# Crystals of space group P-4m2: maximum zone-centre phonon frequency without LO shift, density and minimum optical phonon frequency

The table covers 15 crystals of space group P-4m2. Its columns give the maximum zone-centre phonon frequency without LO shift, density and minimum optical phonon frequency, computed with PET-OMat-S in UPET. The mean atomic mass is not a calculated result. It follows directly from the formula.

| crystal | mean atomic mass (u) | max. phonon at Γ, no LO shift (cm⁻¹) | density (g/cm³) | min. optical phonon at Γ (cm⁻¹) |
|---|---|---|---|---|
| Y2MnFePb2 | 117.2 | 192.3 | 8.236 | 26.8 |
| Ta2NbSiO8 | 50.9 | 672.3 | 7.918 | -199.3 |
| Ga3AlAs4 | 67.0 | 365.9 | 4.684 | 65.0 |
| RbGaCuN2 | 49.4 | 450.0 | 4.591 | 43.7 |
| LiNd2AgBi4 | 154.9 | 311.7 | 9.230 | 39.3 |
| GePbC2 | 76.0 | 617.4 | 8.262 | 132.1 |
| HfVRu2O8 | 46.6 | 650.2 | 6.157 | 57.9 |
| KCuTeN2 | 51.7 | 333.2 | 4.315 | -223.6 |
| ZrHfO4 | 55.6 | 640.0 | 8.101 | 73.0 |
| Sc2Cu3Ru3C2 | 60.8 | 652.8 | 7.711 | 53.3 |
| Li2FeCoP2 | 31.8 | 402.6 | 4.008 | 232.7 |
| LuNbO4 | 55.3 | 635.6 | 8.045 | -168.6 |
| Zn3HgSe4 | 89.1 | 216.4 | 5.851 | 29.0 |
| LuMgIn3Tl3 | 144.6 | 127.0 | 9.164 | 36.1 |
| ZnCdSe2 | 83.9 | 185.1 | 5.235 | 53.4 |

Li2FeCoP2 has the highest minimum optical phonon frequency in the table, at 232.7 cm⁻¹. KCuTeN2 has the lowest minimum optical phonon frequency, at -223.6 cm⁻¹. Knowing the mean atomic mass of a crystal here does not help to guess its minimum optical phonon frequency. Compare ZrHfO4 and LuNbO4. The mean atomic mass is nearly equal, 55.6 u against 55.3 u, but the minimum optical phonon frequency is not: 73.0 cm⁻¹ for ZrHfO4, -168.6 cm⁻¹ for LuNbO4.

Look for negative frequencies first. Each one is an imaginary frequency, and even one is enough to show that the structure is unstable in this form. Calculations like these do not tell us whether every crystal here can be made. Some exist only on paper.